**Calculated surface energy, density of states near the Fermi level and work function for films that contain ruthenium**

We ran r2SCAN calculations in VASP for 10 films that contain ruthenium. The table shows the resulting surface energy, density of states near the Fermi level and work function.

```
crystal,crystal structure,film,surface energy (J/m²),DOS within 0.2 eV of the Fermi level (states/eV per atom),work function (eV)
RuSn2(100),I4/mcm,6.4 Å,0.939,0.31,4.06
Al3Cu3Ru4(100),C2/m,14.5 Å,1.470,0.71,4.02
Ti2CuRu(110),P4/mmm,8.6 Å,2.088,0.84,4.34
Sc3AuRu2(101),P4/mmm,12.3 Å,2.115,0.50,3.33
RuMoSi(110),half-Heusler,6.1 Å,2.619,0.76,4.30
TiRu2Si(110),Heusler,10.5 Å,2.697,0.39,4.32
Rh2Ru5(100),C2/m,13.2 Å,2.854,1.16,4.70
RuC2(100),Pmmn,6.4 Å,3.160,0.59,4.75
RuRe3(100),Imm2,4.1 Å,3.491,0.81,4.48
IrRu3(100),Imm2,6.8 Å,3.560,1.25,4.54
```

Compare the work function and surface energy columns. Mostly, where the work function is larger, the surface energy is higher too. Compare RuSn2(100) (work function 4.06 eV, surface energy 0.939 J/m²) with Sc3AuRu2(101) (work function 3.33 eV, surface energy 2.115 J/m²). RuSn2(100) has the larger work function, yet the lower surface energy. Of all crystals in the table, RuC2(100) has the largest work function (4.75 eV). Sc3AuRu2(101) has the smallest work function (3.33 eV).